### Table of densities of states near the Fermi level for crystals of two elements

This table gives densities of states near the Fermi level for 12 crystals of two elements. The values are not measured. They were calculated with LDA, using VASP. All structures had first been relaxed with PBE. The properties were then calculated with another method. The mean atomic mass follows from the chemical formula alone, so it is not a calculated result.

| crystal | mean atomic mass (u) | DOS within 0.2 eV of the Fermi level (states/eV per atom) |
|---|---|---|
| GeSn (Pmm2) | 95.67 | 0.116 |
| Nb4N5 (I4/m) | 49.07 | 0.217 |
| ZrSi2 (Cmcm) | 49.13 | 0.238 |
| WP2 (C2/m) | 81.93 | 0.289 |
| FeB4 (Pnnm) | 19.82 | 0.354 |
| Al3Cu (R-3m) | 36.12 | 0.358 |
| NiCu5 (C2/m) | 62.74 | 0.401 |
| TiAl4 (C2/m) | 31.16 | 0.514 |
| NbO2 (rutile) | 41.63 | 0.533 |
| VAs (Pnma) | 62.93 | 0.622 |
| Hf2V (P-3m1) | 135.97 | 1.078 |
| Nb3Ga (Pm-3n) | 87.11 | 1.561 |

The density of states near the Fermi level is highest for Nb3Ga, at 1.561 states/eV per atom, and lowest for GeSn, at 0.116 states/eV per atom. There is no clear trend linking the mean atomic mass to the density of states near the Fermi level in this set of crystals.